Gathered in the table are 6 single layers, together with their band gap, net spin moment per atom, ionisation energy and electron affinity as calculated with GPAW using MS2. The geometries entering these calculations stem from an earlier relaxation with PBEsol.

```
crystal	band gap (eV)	net moment per atom (μB)	ionisation energy (eV)	electron affinity (eV)
HfVS4	0.00	0.171	6.4	6.3
CuF2	2.02	0.333	7.8	5.8
CoBr2	1.23	1.000	6.1	4.9
CrGeTe3	0.34	0.599	5.0	4.7
CrSnTe3	0.30	0.600	5.0	4.7
CrSiTe3	0.62	0.600	5.1	4.5
```

The data suggest that the electron affinity is generally larger in crystals whose ionisation energy is higher. A counterexample is provided by CrSiTe3, whose ionisation energy is higher than that of CrGeTe3 (5.1 eV against 5.0 eV) while its electron affinity is smaller (4.5 eV against 4.7 eV). For the 3 crystals that contain chromium, the mean electron affinity comes to 4.6 eV, and for the remaining crystals to 5.7 eV.